### A table of crystals of space group P3m1 with their densities

Calculations with PBE+D3(BJ) in VASP supply the densities of 17 crystals of space group P3m1, and these values make up the table below. The mean atomic mass is given for reference. It is determined by the formula rather than by the calculations.

```
crystal       density (g/cm³)  mean atomic mass (u)
In5Ag4Au3                10.9                133.04
Re2TeSeS2                 9.2                107.19
Ta2Se3S                   8.6                105.15
Ta3VSe8                   8.3                102.13
PdTeS                     7.5                 88.69
Bi3Sb3Te4Se2              7.4                138.38
ReSnSe3S                  7.4                 95.65
Hf2TeSeS2                 7.3                104.61
AlGaAu2Se3S               6.9                 94.95
VW2MoS8                   6.2                 64.25
TiW2MoS8                  6.1                 64.00
Nb3VSe4S4                 5.5                 64.48
NbSbAs2Cl2                5.4                 72.57
VSnSe2S2                  5.1                 65.29
Ga2In6Se5S3               5.1                 82.46
Al3Ga5Se8                 4.5                 66.33
GaInS2                    4.4                 62.17
```

Among these crystals, In5Ag4Au3 has the highest density and GaInS2 the lowest. In most cases, the crystals whose density is higher are also those whose mean atomic mass is higher.

One exception is VW2MoS8. Its density of 6.2 g/cm³ exceeds the 5.1 g/cm³ of Ga2In6Se5S3, while its mean atomic mass, at 64.25 u, is lower than that of Ga2In6Se5S3, at 82.46 u. Density is the mean atomic mass divided by the volume per atom. For Ga2In6Se5S3 the mean atomic mass is larger than for VW2MoS8, but the volume per atom is also larger, 26.86 Å³ against 17.13 Å³, and by enough to make Ga2In6Se5S3 the less dense crystal. A comparison of PdTeS and Bi3Sb3Te4Se2 is instructive. Their densities nearly coincide, at 7.5 g/cm³ and 7.4 g/cm³, while their mean atomic masses are 88.69 u and 138.38 u. If we separate the 4 crystals that contain gallium from the rest, we find a mean density of 5.2 g/cm³ for them and of 7.3 g/cm³ for the others.